# Calculated shear modulus, Fermi velocity, longitudinal speed of sound and Debye temperature of crystals with the Heusler structure

In the table, 7 crystals with the Heusler structure appear with their shear modulus, Fermi velocity, longitudinal speed of sound and Debye temperature. Each value was calculated with PBEsol in GPAW 26.7.0.

```
crystal	shear modulus (GPa)	mean Fermi velocity (×10⁵ m/s)	longitudinal speed of sound (km/s)	elastic Debye temperature (K)
MnCo2Si	119.4	5.1	7.3	591.27
MnCo2Ge	103.3	5.1	6.4	502.51
LiAl2Ir	67.4	7.8	5.5	410.99
LiGa2Ni	53.9	9.8	5.1	402.37
LuTlCu2	39.1	8.0	3.5	230.99
LiAlAg2	37.3	12.2	4.5	314.65
LiIn2Pt	35.5	10.9	3.8	239.21
```

As a rule, though not without exceptions, the crystals with the higher Fermi velocity were those with the lower shear modulus. This did not hold for LiGa2Ni and LuTlCu2. Although the Fermi velocity was higher for LiGa2Ni (9.8 ×10⁵ m/s) than for LuTlCu2 (8.0 ×10⁵ m/s), the shear modulus of LiGa2Ni (53.9 GPa) was higher than that of LuTlCu2 (39.1 GPa).